This report covers 7 films that contain zinc. Their ionisation energy, electron affinity and minimum direct gap were obtained from PBE calculations carried out in GPAW and are given in the following table.

\begin{tabular}{lrrrrr}
\hline
crystal & crystal structure & film & ionisation energy (eV) & electron affinity (eV) & minimum direct gap (eV) \\
\hline
ZnSO4(100) & I-4 & 10.0 Å & 8.3 & 4.0 & 4.315 \\
ZnCd2S3(11-20) & P3m1 & 4.1 Å & 6.1 & 3.8 & 2.257 \\
MgZnO2(11-20) & R3m & 4.9 Å & 5.5 & 3.4 & 2.189 \\
Mg2Zn3O5(100) & C2/m & 13.6 Å & 5.2 & 3.9 & 1.772 \\
Zn2CdSe3(11-20) & P3m1 & 6.2 Å & 5.7 & 4.0 & 1.694 \\
ZnCdTeSe(11-20) & R3m & 8.8 Å & 5.5 & 4.1 & 1.443 \\
Zn3Te2Se(10-10) & – & 11 Å, Se at the surface & 5.5 & 4.1 & 1.406 \\
\hline
\end{tabular}

In general, the larger the minimum direct gap, the smaller the electron affinity, with some exceptions. ZnSO4(100) and MgZnO2(11-20) form an exception: the larger minimum direct gap belongs to ZnSO4(100) (4.315 eV, compared with 2.189 eV), whereas its electron affinity (4.0 eV) is larger than that of MgZnO2(11-20) (3.4 eV). The largest minimum direct gap in the table belongs to ZnSO4(100) (4.315 eV), the smallest to Zn3Te2Se(10-10) (1.406 eV).